Results for crystals of three elements: transverse speed of sound and maximum zone-centre phonon frequency without LO shift

Each row below is one of 13 crystals of three elements, with its transverse speed of sound and maximum zone-centre phonon frequency without LO shift as calculated by SevenNet 0.13.0 using SevenNet-0.

\begin{tabular}{lrr}
\hline
crystal & transverse speed of sound (km/s) & max. phonon at Γ, no LO shift (cm⁻¹) \\
\hline
Zr3GeO8 (Pmmm) & 3.894 & 797.9 \\
TiTa2N3 (Amm2) & 3.570 & 571.9 \\
Sr2CaO3 (P-3m1) & 3.478 & 418.2 \\
HfGeO4 (Pc) & 3.159 & 748.4 \\
CoNi2Pt (Pmm2) & 2.350 & 253.5 \\
MgPdO2 (Pmna) & 2.348 & 561.6 \\
Nd2CuS4 (I4/mmm) & 2.107 & 433.4 \\
HfTi3Mn4 (Fmmm) & 2.099 & 263.6 \\
HfFeIr6 (Fm-3m) & 1.997 & 185.8 \\
MgCuO2 (Pm) & 1.985 & 540.5 \\
NiCu2Ag (Cm) & 1.827 & 241.4 \\
CsGaCl3 (Fm-3m) & 1.792 & 250.8 \\
SnPb6Te7 (R-3) & 1.679 & 98.0 \\
\hline
\end{tabular}

The transverse speed of sound spans from 1.679 km/s for SnPb6Te7 up to 3.894 km/s for Zr3GeO8. On the whole, maximum zone-centre phonon frequency without LO shift and transverse speed of sound rise together here: a higher maximum zone-centre phonon frequency without LO shift usually comes with a higher transverse speed of sound.

An example that goes the other way: the maximum zone-centre phonon frequency without LO shift of MgCuO2 (540.5 cm⁻¹) is higher than that of CoNi2Pt (253.5 cm⁻¹), and still MgCuO2 has a lower transverse speed of sound, 1.985 km/s compared with 2.350 km/s. Averaged over the 5 crystals that contain oxygen, the transverse speed of sound is 2.973 km/s. For the remaining crystals it is 2.178 km/s.